The table lists 7 crystals of the CsCl type that contain rhodium together with their longitudinal speed of sound, heat capacity at 300 K, Poisson's ratio and elastic constant C11. All values were calculated with PET-OMAD-S in UPET 0.3.1.

| crystal | longitudinal speed of sound (km/s) | isobaric heat capacity at 300 K (J/(K·mol of atoms)) | Poisson's ratio | C11 (GPa) |
|---|---|---|---|---|
| AlRh | 6.257 | 22.7 | 0.278 | 299.35 |
| MgRh | 5.330 | 23.2 | 0.280 | 180.02 |
| BeRh | 6.248 | 20.9 | 0.284 | 370.52 |
| ZnRh | 5.289 | 24.0 | 0.312 | 254.27 |
| ScRh | 5.207 | 23.8 | 0.339 | 193.70 |
| GaRh | 5.022 | 24.4 | 0.351 | 241.08 |
| YRh | 4.297 | 24.5 | 0.370 | 142.44 |

For most crystals here, the Poisson's ratio and the longitudinal speed of sound change in opposite directions. A higher Poisson's ratio usually comes with a lower longitudinal speed of sound. Not every pair fits. Compare BeRh (Poisson's ratio 0.284, longitudinal speed of sound 6.248 km/s) with MgRh (Poisson's ratio 0.280, longitudinal speed of sound 5.330 km/s). The Poisson's ratio is higher for BeRh, and yet the longitudinal speed of sound is higher. Of all the crystals here, YRh has the highest Poisson's ratio, with 0.370. The lowest Poisson's ratio is found for AlRh, with 0.278.